For 13 crystals of space group Pm that contain phosphorus, the table lists band gap and lattice parameter b as calculated at the LDA level in VASP. I cannot tell from these calculations whether every crystal listed can be made, and some are known only on paper.

| crystal | band gap (eV) | b (Å) |
|---|---|---|
| Al2In8Sb3AsP6 | 0.00 | 4.2309 |
| Zr4Sb5P3 | 0.00 | 3.7227 |
| Zr4Si5P3 | 0.00 | 3.5054 |
| In4SbAs2P | 0.00 | 4.3035 |
| Zr4Bi5P3 | 0.00 | 3.6630 |
| Zr4As5P3 | 0.00 | 3.5828 |
| GaIn5As2P4 | 0.20 | 4.1167 |
| AlGaSbP | 0.30 | 4.0663 |
| GaInAsP | 0.40 | 4.0342 |
| Al2InBP4 | 0.66 | 3.6974 |
| Al2In2As3P | 0.74 | 4.0809 |
| B2AsP | 1.01 | 3.2698 |
| AlGa2InP4 | 1.16 | 3.8998 |

Although the lattice parameter b of Zr4Sb5P3 (3.7227 Å) is close to that of Al2InBP4 (3.6974 Å), their values of band gap, 0.00 eV and 0.66 eV, are well separated. The lattice parameter b and the band gap do not follow each other in any clear way here. The 4 crystals that contain zirconium have a mean band gap of 0.00 eV, against 0.50 eV for the others.